This table holds calculated longitudinal speed of sound, density, elastic constant C13 and Young's modulus for 8 crystals that contain ruthenium. The method is PBEsol, the program Quantum ESPRESSO.

```
crystal	longitudinal speed of sound (km/s)	density (g/cm³)	C13 (GPa)	Young's modulus (GPa)
NiRu (P4/mmm)	6.5	11.14	230.92	348.2
GaRu (CsCl type)	5.9	10.62	145.12	269.7
TiNb2Ru3 (P4/mmm)	6.0	9.92	212.12	209.4
HfNiRuSi2 (I-4m2)	6.0	9.28	144.53	247.4
Ti2CuRu (P4/mmm)	6.0	7.71	144.90	182.1
LaRu2Si2 (I4/mmm)	5.6	7.60	79.30	197.2
Ti2AlRu (P4/mmm)	6.1	6.28	142.90	141.5
Al2Ru (I4/mmm)	7.5	6.28	116.14	312.2
```

The elastic constant C13 is highest for NiRu and lowest for LaRu2Si2, at 230.92 GPa and 79.30 GPa. The density mostly rises with the elastic constant C13: a higher elastic constant C13 tends to mean a higher density. Ti2AlRu and LaRu2Si2 run against this: Ti2AlRu has the higher elastic constant C13 (142.90 GPa against 79.30 GPa), yet its density is lower (6.28 g/cm³ against 7.60 g/cm³). The elastic constant C13 hardly differs between GaRu (145.12 GPa) and Ti2CuRu (144.90 GPa), while the density does (10.62 g/cm³ against 7.71 g/cm³).